**Surface energy and mean nearest-neighbour distance for a set of films that contain palladium**

The table below lists the surface energy and mean nearest-neighbour distance of 7 films that contain palladium, which we calculate with SevenNet-0 in SevenNet.

\begin{tabular}{lrrrr}
\hline
crystal & crystal structure & film & surface energy (J/m²) & mean nearest-neighbour distance (Å) \\
\hline
LaPd3(111) & Cu3Au type & 7.3 Å & 0.941 & 2.9021 \\
BaPd2BiSb(010) & Pmm2 & 12.2 Å & 0.430 & 2.8558 \\
Au2Pd(001) & I4/mmm & 6.0 Å & 0.947 & 2.8449 \\
PdSe2(100) & Pa-3 & 9.5 Å & -0.013 & 2.4933 \\
NiPd(10-10) & P-3m1 & 4.7 Å & 1.232 & 2.4394 \\
PdPtSi2(010) & Pmc2\_1 & 18.2 Å & 1.278 & 2.4256 \\
BePdF6(11-20) & R-3 & 7.2 Å & 0.198 & 1.7103 \\
\hline
\end{tabular}

Comparing the mean nearest-neighbour distance with the surface energy, we see no consistent pattern in this table. The surface energy is highest for PdPtSi2(010), at 1.278 J/m², and lowest for PdSe2(100), at −0.013 J/m².